Crystals of space group Imm2: isotopically pure lattice thermal conductivity at 300 K, longitudinal speed of sound and mean nearest-neighbour distance

The table lists the isotopically pure lattice thermal conductivity at 300 K, longitudinal speed of sound and mean nearest-neighbour distance of 10 crystals of space group Imm2. All values were calculated with PET-OMAD-S in UPET 0.3.1.

<table>
<tr><th>crystal</th><th>lattice thermal conductivity at 300 K, single isotopes (W/(m K))</th><th>longitudinal speed of sound (km/s)</th><th>mean nearest-neighbour distance (Å)</th></tr>
<tr><td>ZnCdHgTe3</td><td>1.42</td><td>3.12</td><td>2.731</td></tr>
<tr><td>ZnCdHgSe3</td><td>1.31</td><td>3.48</td><td>2.547</td></tr>
<tr><td>In5Sb3As2</td><td>7.67</td><td>3.65</td><td>2.697</td></tr>
<tr><td>Cd2HgS3</td><td>2.39</td><td>3.74</td><td>2.526</td></tr>
<tr><td>In5SbAs4</td><td>9.42</td><td>3.80</td><td>2.653</td></tr>
<tr><td>ZnCdHgS3</td><td>2.31</td><td>4.00</td><td>2.432</td></tr>
<tr><td>Al5Sb3As2</td><td>27.15</td><td>4.91</td><td>2.528</td></tr>
<tr><td>Si9Pb</td><td>20.61</td><td>6.11</td><td>2.374</td></tr>
<tr><td>Si9Sn</td><td>27.35</td><td>6.89</td><td>2.370</td></tr>
<tr><td>Si9Ge</td><td>45.50</td><td>7.53</td><td>2.355</td></tr>
</table>

The highest longitudinal speed of sound here is 7.53 km/s, for Si9Ge. The lowest is 3.12 km/s, for ZnCdHgTe3. In this table, the mean nearest-neighbour distance tends to be smaller where the longitudinal speed of sound is higher. In5Sb3As2 and ZnCdHgSe3 do not fit the tendency. The longitudinal speed of sound is 3.65 km/s for In5Sb3As2 and 3.48 km/s for ZnCdHgSe3. The mean nearest-neighbour distance is 2.697 Å for In5Sb3As2 and 2.547 Å for ZnCdHgSe3, so the mean nearest-neighbour distance of In5Sb3As2 is larger.